# Crystals that contain bismuth compared by elastic constant C44, Poisson's ratio and transverse speed of sound

Below are 12 crystals that contain bismuth with their elastic constant C44, Poisson's ratio and transverse speed of sound, all computed at the PBEsol level using the unnamed plane-wave code.

| crystal | structure | C44 (GPa) | Poisson's ratio | transverse speed of sound (km/s) |
|---|---|---|---|---|
| Li4TaNb2BiO12 | R3 | 81.65 | 0.2304 | 3.56 |
| Zr6GeBi2 | P-62m | 62.69 | 0.2971 | 2.50 |
| YNiBi | half-Heusler | 46.62 | 0.2464 | 2.47 |
| Ca6SiBiN2 | Fm-3m | 46.53 | 0.1955 | 3.49 |
| NaBiO3 | R-3c | 41.50 | 0.3079 | 2.56 |
| TiBiO3 | cubic perovskite | 30.75 | 0.3877 | 2.37 |
| MgSn2Bi2 | R-3m | 27.56 | 0.3081 | 1.58 |
| Al2GaBiAs2 | P3m1 | 26.84 | 0.2783 | 2.40 |
| Sr2Ca2BiSbO | I4mm | 25.74 | 0.2210 | 2.48 |
| TlBiS2 | P6_3/mmc | 25.00 | 0.3002 | 1.69 |
| Ca4Bi2O | I4/mmm | 24.51 | 0.2352 | 2.40 |
| LaBi | rock salt | 16.12 | 0.2730 | 1.86 |

As the elastic constant C44 rises, the transverse speed of sound mostly rises too, though not in every case. Compare MgSn2Bi2 and Ca4Bi2O: MgSn2Bi2 has the higher elastic constant C44, 27.56 GPa against 24.51 GPa, yet its transverse speed of sound of 1.58 km/s is lower than the 2.40 km/s found for Ca4Bi2O. TiBiO3 is another exception: its elastic constant C44 of 30.75 GPa is higher than the 25.74 GPa of Sr2Ca2BiSbO, yet its transverse speed of sound of 2.37 km/s is lower than the 2.48 km/s of Sr2Ca2BiSbO. In this set, the transverse speed of sound is highest for Li4TaNb2BiO12 (3.56 km/s) and lowest for MgSn2Bi2 (1.58 km/s).